## Data brief: shear modulus, elastic constant C13 and Debye temperature of crystals of three elements

Below are 13 crystals of three elements with their shear modulus, elastic constant C13 and Debye temperature. All values were calculated with MACE-MPA-0 using MACE.

```
crystal   structure  shear modulus (GPa)  C13 (GPa)  elastic Debye temperature (K)
Ni3RuSi8       R-3m                   36     133.63                          374.2
Mn2Ni9Pt     P4/mmm                   95     150.37                          454.9
Ti3NbC4        R-3m                  197     166.60                          889.2
InAg6Sn      P4/mmm                   17      60.32                          166.8
Mn6AuIr       P-6m2                   68     −30.01                          333.1
MoSiN2         R-3m                  119     163.81                          664.3
Co2NiIr        P3m1                  108     131.25                          423.0
Hf3C2N        P-3m1                  191     142.64                          547.6
HoScSb2        R-3m                   39      44.97                          262.1
MnFe2Co       P-6m2                   67      65.20                          420.1
Al3CoRh        P3m1                   72      89.75                          490.7
In2AsP          R3m                   24      37.33                          242.0
Ga3InO6          R3                   75     105.57                          513.3
```

On the whole, the Debye temperature rises with the elastic constant C13. Compare Ni3RuSi8 with Al3CoRh: the elastic constant C13 is 133.63 GPa against 89.75 GPa, so higher for Ni3RuSi8, while the Debye temperature of Ni3RuSi8 is lower, 374.2 K against 490.7 K. A further exception is InAg6Sn against Mn6AuIr. InAg6Sn has the higher elastic constant C13 (60.32 GPa against −30.01 GPa), yet its Debye temperature, at 166.8 K, is lower than the 333.1 K of Mn6AuIr.